The table below lists the bulk modulus, minimum optical phonon frequency, Poisson's ratio and Young's modulus of 12 crystals of three elements, all calculated with MACE-MPA-0 in MACE.

```
crystal   structure  bulk modulus (GPa)  min. optical phonon at Γ (cm⁻¹)  Poisson's ratio  Young's modulus (GPa)
Ba3GaO        Pm-3m               30.83                            23.38            0.266                     43
La3InO        Pm-3m               68.59                            64.56            0.270                     94
Pd6SiGe2        P-6              147.27                            29.27            0.370                    115
Lu2Si3O9   P6_3/mcm              136.79                            55.95            0.337                    134
HfTaSi2        Pmmm              143.63                           -92.19            0.333                    144
ZrTaSi2        Pmmm              142.23                          -107.06            0.330                    145
Nb6InSn        Pm-3              122.15                            74.45            0.283                    159
Al5NiCu4         Cm              120.83                           105.17            0.267                    169
TaNbRu2      P4/mmm              202.06                            74.59            0.354                    177
Sc5InN6       P-6m2              157.43                           104.01            0.303                    186
Hf2MoSi6     I4/mmm              153.04                            76.30            0.256                    224
YSc2N3         Immm              188.11                           178.14            0.195                    345
```

Most of the time, the crystals whose minimum optical phonon frequency is higher are also the ones whose Young's modulus is higher. One case that goes against this is La3InO compared with ZrTaSi2. With a minimum optical phonon frequency of 64.56 cm⁻¹ against -107.06 cm⁻¹, La3InO has the higher minimum optical phonon frequency, but its Young's modulus of 94 GPa is lower than the 145 GPa of ZrTaSi2. The 3 crystals that contain oxygen have a mean Young's modulus of 90 GPa, compared with 185 GPa for the others.

Some frequencies in the table are negative. That is the usual way of listing imaginary frequencies, and it tells us the structure is not stable in this form.